Below are 14 crystals of space group R3m that contain phosphorus with their minimum direct gap and volume per atom. All values were calculated with PBEsol using VASP.

```
crystal,minimum direct gap (eV),volume per atom (Å³)
BaSnPCl,1.115,30.86
KPCO,3.550,26.46
BaPH,1.022,23.53
Al7Sb2As2P3,0.650,23.51
Al5SbAs2P2,0.670,23.07
Ga4InAs3P2,0.538,22.68
Al7As6P,1.931,22.55
Al8As5P3,1.986,21.97
Al3InP4,1.957,21.62
Al3Ga2As2P3,1.290,21.29
Al7GaP8,2.125,20.43
ZnAlPS,1.967,19.83
Ga3B2P5,0.642,16.53
GaBP2,1.220,15.62
```

Of all entries, BaSnPCl has the largest volume per atom, at 30.86 Å³, and GaBP2 the smallest, at 15.62 Å³. Knowing the volume per atom of a crystal in this table says little about its minimum direct gap. Nearly equal volume per atom does not mean nearly equal minimum direct gap. For Ga4InAs3P2 and Al7As6P the volume per atom is 22.68 Å³ and 22.55 Å³, the minimum direct gap 0.538 eV and 1.931 eV. These results say nothing about whether all the crystals can be made, and some are purely hypothetical.